Calculated values of Poisson's ratio, density, lattice parameter a and bulk modulus are reported here for 19 crystals with the rock-salt structure. All calculations used PET-OMAD-S as implemented in UPET.

<table>
<tr><th>crystal</th><th>Poisson's ratio</th><th>density (g/cm³)</th><th>a (Å)</th><th>bulk modulus (GPa)</th></tr>
<tr><td>SnS</td><td>0.32</td><td>5.297</td><td>5.74</td><td>62.0</td></tr>
<tr><td>PdTe</td><td>0.38</td><td>9.251</td><td>5.52</td><td>109.3</td></tr>
<tr><td>TaP</td><td>0.35</td><td>11.149</td><td>5.02</td><td>195.2</td></tr>
<tr><td>CsH</td><td>0.21</td><td>3.638</td><td>6.25</td><td>9.3</td></tr>
<tr><td>CsBr</td><td>0.30</td><td>3.806</td><td>7.19</td><td>12.1</td></tr>
<tr><td>TiB</td><td>0.33</td><td>4.307</td><td>4.49</td><td>169.4</td></tr>
<tr><td>ZnTe</td><td>0.33</td><td>7.068</td><td>5.66</td><td>57.2</td></tr>
<tr><td>GeTe</td><td>0.25</td><td>6.480</td><td>5.90</td><td>53.0</td></tr>
<tr><td>LaS</td><td>0.37</td><td>5.748</td><td>5.82</td><td>101.5</td></tr>
<tr><td>NiS</td><td>0.37</td><td>6.002</td><td>4.65</td><td>157.1</td></tr>
<tr><td>InP</td><td>0.30</td><td>5.944</td><td>5.46</td><td>80.2</td></tr>
<tr><td>RbCl</td><td>0.28</td><td>2.867</td><td>6.54</td><td>16.3</td></tr>
<tr><td>HfAs</td><td>0.32</td><td>10.942</td><td>5.36</td><td>133.5</td></tr>
<tr><td>YSb</td><td>0.27</td><td>6.120</td><td>6.11</td><td>66.4</td></tr>
<tr><td>CdO</td><td>0.34</td><td>8.228</td><td>4.70</td><td>138.4</td></tr>
<tr><td>InC</td><td>0.27</td><td>7.740</td><td>4.77</td><td>152.7</td></tr>
<tr><td>NbP</td><td>0.37</td><td>6.459</td><td>5.03</td><td>179.0</td></tr>
<tr><td>GaP</td><td>0.34</td><td>5.075</td><td>5.09</td><td>83.7</td></tr>
<tr><td>YBi</td><td>0.26</td><td>8.159</td><td>6.24</td><td>58.0</td></tr>
</table>

PdTe has the highest Poisson's ratio, at 0.38. CsH has the lowest, at 0.21. A higher bulk modulus mostly goes with a higher Poisson's ratio in this table. Compared with ZnTe, InC has a higher bulk modulus (152.7 GPa against 57.2 GPa) but a lower Poisson's ratio (0.27 against 0.33), contrary to the tendency. Averaged over the 3 entries that contain sulfur, the Poisson's ratio is 0.35, compared with 0.31 for the rest. ZnTe and YBi have nearly the same bulk modulus (57.2 GPa and 58.0 GPa) but clearly different Poisson's ratios (0.33 and 0.26).